**Computed density of states near the Fermi level and mean nearest-neighbour distance for crystals that contain antimony**

The density of states near the Fermi level and mean nearest-neighbour distance of 15 crystals that contain antimony were computed with LDA in CP2K 2026.2. The table collects the results.

| crystal | structure | DOS within 0.2 eV of the Fermi level (states/eV per atom) | mean nearest-neighbour distance (Å) |
|---|---|---|---|
| CoNiSbI | P3m1 | 0.78 | 2.494 |
| Mg2Sb | antifluorite | 0.65 | 2.998 |
| Mo2SbP | P-6m2 | 0.58 | 2.505 |
| Sn3Sb | Pmmm | 0.53 | 3.010 |
| Ni3Cu3Sb2 | Pmm2 | 0.52 | 2.557 |
| InNi2Sb | P2_1 | 0.49 | 2.497 |
| AlIn4Sb4P | P4mm | 0.44 | 2.801 |
| AlSb2As3 | I-4m2 | 0.30 | 2.585 |
| GaCu6Sb | Pmm2 | 0.26 | 2.546 |
| Ga4SbAsN2 | P3m1 | 0.20 | 2.165 |
| GaInSbN | R3m | 0.20 | 2.200 |
| InBSb2 | R3m | 0.19 | 2.406 |
| In3BSb2N2 | Pm | 0.17 | 2.170 |
| AlGa3SbN3 | P3m1 | 0.15 | 2.014 |
| GaBSbN | R3m | 0.12 | 1.838 |

- Where the mean nearest-neighbour distance is larger, the density of states near the Fermi level is usually higher too.
- For AlIn4Sb4P and CoNiSbI the order is not as expected. AlIn4Sb4P has a larger mean nearest-neighbour distance (2.801 Å against 2.494 Å) and a lower density of states near the Fermi level (0.44 states/eV per atom against 0.78 states/eV per atom).
- CoNiSbI and InNi2Sb are close in mean nearest-neighbour distance (2.494 Å, 2.497 Å) but not in density of states near the Fermi level (0.78 states/eV per atom, 0.49 states/eV per atom).

Calculations of this kind do not establish that all these crystals can be made. Some of them exist only on paper.